**Results for crystals of four elements: longitudinal speed of sound, formation energy and Young's modulus**

Each row below is one of 9 crystals of four elements, with its longitudinal speed of sound, formation energy and Young's modulus as calculated by SIESTA using AM05.

```
crystal,structure,longitudinal speed of sound (km/s),formation energy (eV/atom),Young's modulus (GPa)
Ba2ScTaO6,P4/mmm,6.5,-3.3561,257.3
Ba6GeSnO2,Fm-3m,3.7,-1.4927,67.5
LiLaCdP2,Pmmm,4.8,-0.7887,103.7
RbMg4As2P,P4/mmm,4.0,-0.6279,38.0
LiLaCdSb2,Pmmm,3.7,-0.5986,69.7
CsLiMoO4,F-43m,3.8,-2.2851,24.4
MgZr2As3Cl,P4/mmm,5.4,-0.9713,116.1
K4HgAsP,R3m,3.1,-0.4585,23.3
Li2TaSbO6,R-3,6.6,-2.1100,239.7
```

At the upper end of the longitudinal speed of sound range is Li2TaSbO6, with 6.6 km/s. At the lower end is K4HgAsP, with 3.1 km/s. Crystals with a higher Young's modulus tend to have a higher longitudinal speed of sound as well, though not in every case. One exception is LiLaCdSb2. Its Young's modulus is higher than that of RbMg4As2P (69.7 GPa against 38.0 GPa), yet its longitudinal speed of sound is lower (3.7 km/s against 4.0 km/s). The calculations do not tell us which of these crystals can be made, and a few of them have only been studied on paper.